**Point defects in crystals that contain phosphorus and their calculated distance to the site's neighbours, change in volume per atom and maximum gap near the Fermi level**

This table contains the distance to the site's neighbours, change in volume per atom and maximum gap near the Fermi level of 9 point defects in crystals that contain phosphorus. All values were obtained from calculations with PBEsol in VASP.

| crystal | crystal structure | defect | mean distance to neighbours (Å) | change in volume (%) | max. gap near the Fermi level (eV) |
|---|---|---|---|---|---|
| GaIn3P4 | Amm2 | Se-doped, +2.25% biaxial strain in the (001) plane, cell of 32 atoms | 2.69 | 1.1 | 0.33 |
| GaP | I-4m2 | Sn-doped, +2.4% biaxial strain in the (001) plane, cell of 32 atoms | 2.53 | 0.5 | 1.07 |
| Al3Ga2AsP4 | R3m | Pb-doped, cell of 30 atoms | 2.67 | 2.6 | 0.50 |
| Al4As3P | Pmm2 | Te-doped, cell of 32 atoms | 2.70 | 1.1 | 1.21 |
| GaInP2 | Pm | Ge-doped, cell of 24 atoms | 2.49 | 0.9 | 0.22 |
| As2PN5 | Cm | 25% Ge | 1.81 | 0.7 | 1.19 |
| AlIn5P6 | P-4m2 | Cd-doped, cell of 48 atoms | 2.53 | 0.8 | 0.79 |
| Al5InAs3P3 | Cm | 16.7% Si | 2.45 | -0.1 | 0.66 |
| Ga5InP6 | P3m1 | Al-doped, cell of 36 atoms | 2.37 | 0.1 | 0.89 |

The distance to the site's neighbours ranges from 1.81 Å for As2PN5 with 25% Ge to 2.70 Å for Te-doped Al4As3P. The change in volume per atom and the distance to the site's neighbours tend to increase together: crystals with a larger change in volume per atom mostly show a larger distance to the site's neighbours. Compared with Al5InAs3P3 with 16.7% Si, As2PN5 with 25% Ge has the larger change in volume per atom (0.7 % against -0.1 %) and nevertheless the smaller distance to the site's neighbours (1.81 Å against 2.45 Å), contrary to the tendency.